Each row is one of 11 crystals that contain titanium, and the columns give its formation energy, maximum zone-centre phonon frequency without LO shift, mean nearest-neighbour distance and minimum optical phonon frequency as calculated with PBEsol using VASP.

```
crystal    structure  formation energy (eV/atom)  max. phonon at Γ, no LO shift (cm⁻¹)  mean nearest-neighbour distance (Å)  min. optical phonon at Γ (cm⁻¹)
ZrHf2TiO8       Cmmm                     -3.4582                                792.24                                 2.02                             80.8
CaTiO3        I4/mcm                     -3.2656                                827.02                                 2.04                           -102.7
Ca2TiPbO6      Fm-3m                     -2.3618                                835.42                                 2.12                           -238.3
ZrTiSi2       Pmc2_1                     -0.8985                                439.00                                 2.53                            144.4
TiNbC2        P4/mmm                     -0.8099                                620.77                                 2.19                            263.9
TiAlCoIr        P4mm                     -0.7429                                417.29                                 2.54                            153.4
TiNiSi2         Pmmn                     -0.5879                                439.41                                 2.37                            137.0
TiHgPd2      Heusler                     -0.4125                                178.41                                 2.75                            115.0
ZrTiNi2      Heusler                     -0.3378                                228.19                                 2.66                             53.2
Ti2TaW3         P3m1                     -0.0611                                292.11                                 2.72                            123.1
BaTiGaIr       F-43m                      0.0874                                177.24                                 2.90                             91.3
```

Among these crystals, ZrHf2TiO8 has the smallest mean nearest-neighbour distance (2.02 Å) and BaTiGaIr the largest (2.90 Å). Crystals with a larger mean nearest-neighbour distance mostly have a lower maximum zone-centre phonon frequency without LO shift. An exception is Ca2TiPbO6: its mean nearest-neighbour distance is larger than that of ZrHf2TiO8 (2.12 Å against 2.02 Å), yet its maximum zone-centre phonon frequency without LO shift is higher (835.42 cm⁻¹ against 792.24 cm⁻¹).

Negative entries here are imaginary frequencies written as negative numbers. Each one shows that the structure is not stable in this form.